What follows is a table of band gap and effective hole mass for 7 crystals that contain molybdenum, computed with r2SCAN in the unnamed plane-wave code. For the structures themselves, a prior relaxation with rVV10 was used. Mean atomic masses are taken from the formulas rather than calculated.

\begin{tabular}{lrrrr}
\hline
crystal & structure & band gap (eV) & mean atomic mass (u) & hole mass (mₑ) \\
\hline
WMoO6 & Pmc2\_1 & 1.713 & 47 & 1.7 \\
WMo3O12 & Pm & 1.706 & 41 & 1.7 \\
CrMoO6 & P2\_1/m & 1.640 & 30 & 2.1 \\
W3MoSe8 & Imm2 & 1.048 & 107 & 0.9 \\
Mo4Te3Se4S & Pm & 0.748 & 93 & 1.1 \\
Mo2SeS3 & P3m1 & 0.733 & 61 & 0.8 \\
WMoTe3S & C2/m & 0.589 & 116 & 1.4 \\
\hline
\end{tabular}

The largest band gap in the table belongs to WMoO6 at 1.713 eV, and the smallest to WMoTe3S at 0.589 eV. Crystals with a larger band gap mostly have a lower mean atomic mass, though not in every case. Against the tendency, WMoO6 and CrMoO6 stand the other way round in mean atomic mass: WMoO6 has the larger band gap (1.713 eV vs. 1.640 eV), but a mean atomic mass of 47 u, which is higher than 30 u. Another case that goes against the trend is W3MoSe8 versus Mo2SeS3. W3MoSe8 has the larger band gap (1.048 eV against 0.733 eV), yet its mean atomic mass of 107 u is higher than the 61 u of Mo2SeS3. Splitting the table, the 3 crystals that contain oxygen average 1.686 eV in band gap, and the others 0.779 eV.